For 9 crystals that contain nitrogen, the mean nearest-neighbour distances were calculated with PBEsol. The calculations were done in Quantum ESPRESSO. The table shows the results. The mean atomic mass follows from the formula alone. No calculation was needed for it. We should keep one limit in mind. These calculations cannot tell whether each crystal can actually be made. Some are only known on paper.

\begin{tabular}{lrrr}
\hline
crystal & structure & mean atomic mass (u) & mean nearest-neighbour distance (Å) \\
\hline
In4SbAs2N & Cm & 93.11 & 2.4248 \\
NbIn3N4 & Pm-3m & 61.67 & 2.3016 \\
YScN2 & C2 & 40.47 & 2.2733 \\
YNbSN2 & P-6m2 & 48.38 & 2.1853 \\
ZrMoN2 & P-6m2 & 53.80 & 2.1764 \\
ZrHfSi4N6 & P3m1 & 38.84 & 1.9623 \\
ZrSi3Ge2N8 & R-3m & 30.91 & 1.9022 \\
Ga3PN2 & P-1 & 44.69 & 1.8386 \\
Al3Si6N11 & P4bm & 20.18 & 1.7560 \\
\hline
\end{tabular}

The largest mean nearest-neighbour distance in the table belongs to In4SbAs2N (2.4248 Å). The smallest mean nearest-neighbour distance belongs to Al3Si6N11 (1.7560 Å). When the mean atomic mass is higher, the mean nearest-neighbour distance is usually larger too. One exception can be seen when ZrMoN2 is compared with YScN2. ZrMoN2 has the higher mean atomic mass, 53.80 u against 40.47 u. But its mean nearest-neighbour distance is smaller, 2.1764 Å against 2.2733 Å.